Calculated volume per atom and density for crystals of space group P-6m2

The table lists volume per atom and density for 7 crystals of space group P-6m2, calculated with PET-OMat-S in UPET. Unlike the other quantities, the mean atomic mass requires no calculation of the crystal. It is fixed by the formula.

| crystal | mean atomic mass (u) | volume per atom (Å³) | density (g/cm³) |
|---|---|---|---|
| Mn2Fe9Co | 55.95 | 10.25 | 9.1 |
| W4Mo3N7 | 80.09 | 10.29 | 12.9 |
| CoNi2Ru | 69.35 | 11.76 | 9.8 |
| ZrCo6Si3Ge3 | 57.46 | 12.69 | 7.5 |
| GaFe6Sn | 65.44 | 13.13 | 8.3 |
| In2Co2AgAu | 108.72 | 17.26 | 10.5 |
| Mn2PbSb | 109.71 | 21.62 | 8.4 |

The data show a tendency for a higher mean atomic mass to go with a larger volume per atom. W4Mo3N7 and ZrCo6Si3Ge3 deviate from this tendency. W4Mo3N7 has the higher mean atomic mass of the two (80.09 u against 57.46 u), yet its volume per atom is smaller than that of ZrCo6Si3Ge3 (10.29 Å³ against 12.69 Å³). The largest value of volume per atom is found for Mn2PbSb, the smallest for Mn2Fe9Co. The two values are 21.62 Å³ and 10.25 Å³.